## Calculated formation energy and band gap for crystals of 5 elements

We ran LDA calculations in Quantum ESPRESSO 7.5 on 10 crystals of 5 elements, and what you see in the table are the resulting formation energy and band gap. You get the mean atomic mass straight from the formula, so it isn't a calculated result.

| crystal | structure | mean atomic mass (u) | formation energy (eV/atom) | band gap (eV) |
|---|---|---|---|---|
| SrCaTiPtO6 | I-4 | 46.66 | -2.7333 | 1.02 |
| YScGaInN4 | P2/m | 46.80 | -1.0826 | 1.47 |
| BaSrZnMoO6 | R-3m | 48.23 | -2.7160 | 2.08 |
| Sr3Ga3Si2GeH3 | R3 | 50.32 | -0.5568 | 0.24 |
| Al3Ga5Sb4AsN3 | P3m1 | 64.60 | -0.0485 | 0.00 |
| Cs2TiIBrCl4 | I4mm | 73.59 | -1.9523 | 1.08 |
| ZrHfTeSO2 | P2_1 | 76.90 | -2.5037 | 1.62 |
| ZrHf3Te2S2O4 | P1 | 84.17 | -2.5138 | 1.62 |
| Zn3CdTe2SeS | P3m1 | 84.35 | -0.4566 | 0.00 |
| MgCd2Hg2Te3S2 | Cm | 109.72 | -0.4592 | 0.00 |

- There's a tendency here in the other direction. Where the formation energy is higher, the band gap is usually smaller.
- If you compare ZrHfTeSO2 with SrCaTiPtO6, it goes against the trend. ZrHfTeSO2 has the higher formation energy (-2.5037 eV/atom against -2.7333 eV/atom), and still its band gap (1.62 eV) is larger than that of SrCaTiPtO6 (1.02 eV).
- For the formation energy, the 4 crystals that contain oxygen give a mean of -2.6167 eV/atom, and all the others a mean of -0.7593 eV/atom.